This table holds 7 crystals of space group P-42m. Its columns give the lattice parameter a and maximum atomic spin moment. All values came from PBE calculations in VASP.

| crystal | a (Å) | max. spin moment of an atom (μB) |
|---|---|---|
| Hf2TiNbO8 | 5.09 | 0.7 |
| Hf2TiVO8 | 5.09 | 0.9 |
| Mn4H5 | 4.00 | 3.0 |
| Ga2FeTe4 | 5.97 | 3.1 |
| Li8MgMn3Ir4 | 5.93 | 3.3 |
| Mg7MnAs4 | 6.22 | 3.4 |
| MnCd2Ge | 5.97 | 3.8 |

A larger lattice parameter a generally went with a larger maximum atomic spin moment. This was a tendency, not a strict rule. The tendency failed for Hf2TiNbO8 and Mn4H5. Hf2TiNbO8 had a larger lattice parameter a (5.09 Å against 4.00 Å). But its maximum atomic spin moment of 0.7 μB was smaller than the 3.0 μB of Mn4H5. Of all the crystals, MnCd2Ge reached the largest maximum atomic spin moment: 3.8 μB. Hf2TiNbO8 had the smallest maximum atomic spin moment: 0.7 μB.